We calculated the distance to the site's neighbours and maximum atomic spin moment of 13 point defects in crystals that contain manganese with PBE, using GPAW. The results are summarized in the table.

```
crystal,crystal structure,defect,mean distance to neighbours (Å),max. spin moment of an atom (μB)
MnBi2Te4,–,"Ge-doped, sheet, cell of 28 atoms",2.998,4.09
MnTe2,Pa-3,12.5% Bi,2.871,3.46
MnIn2FeO6,P-6m2,16.7% Cl,2.839,3.86
Mn2WSn,Heusler,25% Ti,2.669,0.27
MnNi,CsCl type,25% Pt,2.584,3.53
MnNi4Cu3,I4/mmm,16.7% Pd,2.580,3.39
NaLiMn2S4,Pmm2,12.5% As,2.468,3.58
MnGa2S4,–,"Cu-doped, sheet, cell of 28 atoms",2.293,3.72
MnP4,P-1,16.7% Fe,2.266,0.65
KMnF3,cubic perovskite,14.3% Cu,2.169,4.39
TiMnO3,R-3,"Sb-doped, cell of 40 atoms",2.145,4.23
YMn2O4,C2/c,25% Fe,2.017,4.30
Mn2CrO6,–,"V-doped, sheet, cell of 36 atoms",1.908,2.83
```

Among these crystals, Ge-doped MnBi2Te4 has the largest distance to the site's neighbours (2.998 Å) and V-doped Mn2CrO6 the smallest (1.908 Å). Across these entries, the distance to the site's neighbours and the maximum atomic spin moment vary without an evident pattern between them. Of the crystals listed, 4 contain oxygen. Their mean distance to the site's neighbours is 2.227 Å, compared with 2.544 Å for the others.